Crystals of space group Pm: volume per atom and effective electron mass

Here we report the volume per atom and effective electron mass for 9 crystals of space group Pm, all calculated with r2SCAN+D3(BJ) using VASP.

| crystal | volume per atom (Å³) | electron mass (mₑ) |
|---|---|---|
| In2Sb2SeS | 31.88 | 0.5 |
| In2SeS | 27.99 | 0.1 |
| Sc3SbTe4Se2 | 28.46 | 0.7 |
| Bi4Se3SCl4 | 27.62 | 0.4 |
| Hg4Se3S | 26.79 | 0.3 |
| BiSbTe2Se | 32.09 | 0.2 |
| Sb5As3Se12 | 26.68 | 0.3 |
| Hf2Se3S | 24.42 | 0.5 |
| Bi2Sb2TeSe2S3 | 27.51 | 0.2 |

BiSbTe2Se has the largest volume per atom in the table, at 32.09 Å³, and Hf2Se3S has the smallest, at 24.42 Å³. The volume per atom varies without any clear dependence on the effective electron mass. Averaged over the 5 crystals that contain antimony, the volume per atom comes to 29.32 Å³. The other crystals give a mean of 26.70 Å³.

These calculations do not show whether all of these crystals can be made, and some exist only on paper.